Calculated band gap and lattice parameter a of crystals of space group R32 that contain beryllium

Calculations with PBEsol, carried out in VASP, provided the band gap and lattice parameter a of the 9 crystals of space group R32 that contain beryllium given in the table. Unlike the other columns, the mean atomic mass is not obtained from the calculations but from the formula of each crystal.

\begin{tabular}{lrrr}
\hline
crystal & band gap (eV) & mean atomic mass (u) & a (Å) \\
\hline
BeCd5 & 0.0 & 95 & 5.361 \\
Zn5Be & 0.0 & 56 & 4.494 \\
KBe2BBr2O3 & 4.8 & 31 & 4.469 \\
CsBe2BO3F2 & 6.1 & 28 & 4.466 \\
KBe2BCl2O3 & 5.7 & 21 & 4.458 \\
RbBe2BO3F2 & 6.1 & 22 & 4.448 \\
KBe2BH2O3 & 4.5 & 13 & 4.440 \\
KBe2BO3F2 & 6.2 & 17 & 4.432 \\
Be5Cd & 0.0 & 26 & 4.307 \\
\hline
\end{tabular}

The lattice parameter a ranges from 4.307 Å for Be5Cd to 5.361 Å for BeCd5. The lattice parameters a and mean atomic masses in the table are broadly correlated: crystals with a larger lattice parameter a mostly show a higher mean atomic mass. Counter to this tendency, the mean atomic mass of KBe2BCl2O3 (21 u) is lower than that of Be5Cd (26 u), even though the lattice parameter a of KBe2BCl2O3 is larger (4.458 Å vs 4.307 Å). A monotonic increase of the lattice parameter a is found down the group in the series KBe2BO3F2 4.432 Å, RbBe2BO3F2 4.448 Å, CsBe2BO3F2 4.466 Å. The band gaps obtained with PBEsol are, as a rule, smaller than the measured ones.